The table lists the electron affinity, ionisation energy and band gap of 8 films that contain antimony, calculated with TPSS in VASP. All crystal structures used here come from an earlier relaxation with r2SCAN.

| crystal | crystal structure | film | electron affinity (eV) | ionisation energy (eV) | band gap (eV) |
|---|---|---|---|---|---|
| NaSbO2(001) | C2/c | 8.7 Å | 2.6 | 4.579 | 1.975 |
| AlGa2Sb3(100) | Imm2 | 4.3 Å | 3.7 | 4.938 | 1.205 |
| InSb(110) | zinc blende | 4.7 Å | 3.7 | 4.800 | 1.137 |
| Al4GaSb5(100) | Imm2 | 8.7 Å | 4.0 | 4.841 | 0.807 |
| CdSb(010) | Pbca | 8.3 Å | 3.7 | 4.459 | 0.726 |
| In3SbAsP(010) | Imm2 | 8.9 Å | 4.0 | 4.681 | 0.723 |
| AlGa2SbAs2(11-20) | P3m1 | 10.3 Å | 4.2 | 4.861 | 0.670 |
| Al2InSb3(010) | Imm2 | 13.3 Å | 4.1 | 4.737 | 0.658 |

The largest band gap in the table belongs to NaSbO2(001) (1.975 eV), the smallest to Al2InSb3(010) (0.658 eV). On the whole, entries whose band gap is larger show a smaller electron affinity. Compare Al4GaSb5(100) and CdSb(010): Al4GaSb5(100) has the larger band gap, 0.807 eV against 0.726 eV, yet its electron affinity of 4.0 eV is larger than the 3.7 eV found for CdSb(010).